The table lists the band gap on the k-point mesh, formation energy and maximum atomic spin moment of 7 crystals that contain caesium, calculated with PBE+U in VASP. A gap below 0.1 eV counts as zero.

```json
[
  {"crystal": "CsSc2CrF10 (Pmma)", "gap on the k-point mesh (eV)": 3.46, "formation energy (eV/atom)": -3.783, "max. spin moment of an atom (μB)": 2.91},
  {"crystal": "CsEuBr3 (Pnma)", "gap on the k-point mesh (eV)": 2.89, "formation energy (eV/atom)": -2.332, "max. spin moment of an atom (μB)": 6.74},
  {"crystal": "CsVInO4 (Imm2)", "gap on the k-point mesh (eV)": 0.93, "formation energy (eV/atom)": -2.143, "max. spin moment of an atom (μB)": 0.94},
  {"crystal": "Cs2Cr4O9 (P4_2/m)", "gap on the k-point mesh (eV)": 0.93, "formation energy (eV/atom)": -1.961, "max. spin moment of an atom (μB)": 2.13},
  {"crystal": "CsMn3MoO9 (P-6c2)", "gap on the k-point mesh (eV)": 0.00, "formation energy (eV/atom)": -1.768, "max. spin moment of an atom (μB)": 3.50},
  {"crystal": "Cs3Rb3CoO4 (P6_3mc)", "gap on the k-point mesh (eV)": 0.46, "formation energy (eV/atom)": -1.163, "max. spin moment of an atom (μB)": 2.62},
  {"crystal": "Cs2CrAg2O4 (C2/m)", "gap on the k-point mesh (eV)": 0.00, "formation energy (eV/atom)": -1.122, "max. spin moment of an atom (μB)": 2.98}
]
```

Most crystals with a larger band gap on the k-point mesh have a lower formation energy, with some exceptions. The trend does not always hold. Cs3Rb3CoO4 has a larger band gap on the k-point mesh than CsMn3MoO9 (0.46 eV against 0.00 eV), yet its formation energy is higher: -1.163 eV/atom compared with -1.768 eV/atom.